Poisson's ratio, Young's modulus and maximum zone-centre phonon frequency without LO shift in a set of crystals of space group I-4 that contain oxygen

Listed below are 6 crystals of space group I-4 that contain oxygen together with their Poisson's ratio, Young's modulus and maximum zone-centre phonon frequency without LO shift, each obtained from a SevenNet-0 calculation in SevenNet. Calculations of this sort leave open whether each of these crystals can be made. Some have so far existed only on paper.

```
crystal,Poisson's ratio,Young's modulus (GPa),"max. phonon at Γ, no LO shift (cm⁻¹)"
Sr2WTeO8,0.3213,66.4,851.76
Hf2SiGeO8,0.3225,241.1,803.68
Ca2WTeO8,0.3638,56.4,832.21
Zn4SiSnO8,0.3721,85.3,821.40
WPb2TeO8,0.3727,50.5,848.49
Zr2TiSiO8,0.3879,132.7,807.00
```

In terms of maximum zone-centre phonon frequency without LO shift, Sr2WTeO8 (851.76 cm⁻¹) and Hf2SiGeO8 (803.68 cm⁻¹) mark the two ends of the range. Crystals with a higher Young's modulus tend, on the whole, to have a lower maximum zone-centre phonon frequency without LO shift. One departure from the trend involves Sr2WTeO8 and Ca2WTeO8. The Young's modulus is 66.4 GPa for Sr2WTeO8 and 56.4 GPa for Ca2WTeO8, whereas the maximum zone-centre phonon frequency without LO shift is 851.76 cm⁻¹ and 832.21 cm⁻¹ respectively, so the maximum zone-centre phonon frequency without LO shift of Sr2WTeO8 is higher despite its higher Young's modulus.